Net spin moment per atom and work function of films with (010) faces that contain cobalt

For 9 films with (010) faces that contain cobalt we calculated the net spin moment per atom and work function with PBE in VASP, and the table collects those values.

| crystal | crystal structure | film | net moment per atom (μB) | work function (eV) |
|---|---|---|---|---|
| CoAuSe4(010) | P2_1/c | 12.0 Å | 0.089 | 5.06 |
| Al3CoNi2(010) | Cmmm | 18.4 Å | 0.021 | 4.83 |
| FeCo(010) | P2_1/m | 8.0 Å | 2.258 | 4.78 |
| CoNiCu(010) | Imm2 | 7.2 Å | 0.778 | 4.72 |
| Fe6CoCu(010) | – | 8 Å, Cu at the surface | 2.171 | 4.70 |
| MnFe2Co(010) | Imm2 | 8.1 Å | 2.264 | 4.70 |
| Co2Rh(010) | Immm | 5.4 Å | 1.562 | 4.67 |
| CoNiB(010) | Ima2 | 7.5 Å | 0.284 | 4.28 |
| Nb2CoW2Mo(010) | – | 9 Å, Co at the surface | 0.159 | 4.26 |

Among these crystals, CoAuSe4(010) has the largest work function, 5.06 eV, while Nb2CoW2Mo(010) has the smallest, 4.26 eV. Work function and net spin moment per atom don't seem to be connected in any clear way for these crystals. Compare CoNiCu(010) and Fe6CoCu(010). Their work function is nearly the same, 4.72 eV and 4.70 eV, but their net spin moment per atom differs clearly, 0.778 μB against 2.171 μB.